Computed mean nearest-neighbour distance and effective hole mass for crystals that contain oxygen

We calculated the mean nearest-neighbour distance and effective hole mass of 11 crystals that contain oxygen with PBE, using VASP 6.6.1, and collected the results in the table below. No calculation was needed for the mean atomic mass. It is fixed by each formula.

\begin{tabular}{lrrr}
\hline
crystal & mean nearest-neighbour distance (Å) & hole mass (mₑ) & mean atomic mass (u) \\
\hline
Si2GePbN4O2 (P1) & 1.74 & 2.3 & 42.40 \\
SnSiO4 (I4\_1md) & 1.82 & 1.4 & 35.13 \\
Li4AlGa2InO8 (C2) & 1.88 & 1.8 & 27.31 \\
LaLuCu2O4 (C2/m) & 1.95 & 2.3 & 63.12 \\
MgZn5O6 (P31m) & 2.00 & 0.6 & 37.27 \\
LaAl2BiO6 (R3) & 2.02 & 2.5 & 49.78 \\
Mg2ZnGeO4 (P4mm) & 2.10 & 1.5 & 31.33 \\
Zn3TeO2 (Cmc2\_1) & 2.14 & 0.8 & 59.29 \\
LaScO3 (cubic perovskite) & 2.21 & 0.7 & 46.37 \\
Lu4Se3O3 (Cm) & 2.31 & 0.5 & 98.48 \\
Ba3ZnP2O (P4/mmm) & 2.50 & 0.4 & 79.33 \\
\hline
\end{tabular}

Where the effective hole mass is larger, the mean nearest-neighbour distance is usually smaller. LaAl2BiO6 and SnSiO4 go against this. LaAl2BiO6 has the larger effective hole mass (2.5 mₑ against 1.4 mₑ), yet its mean nearest-neighbour distance is larger (2.02 Å against 1.82 Å).

The range of effective hole mass runs from 0.4 mₑ for Ba3ZnP2O up to 2.5 mₑ for LaAl2BiO6. The mean effective hole mass is 0.8 mₑ among the 4 crystals that contain zinc and 1.6 mₑ among the others.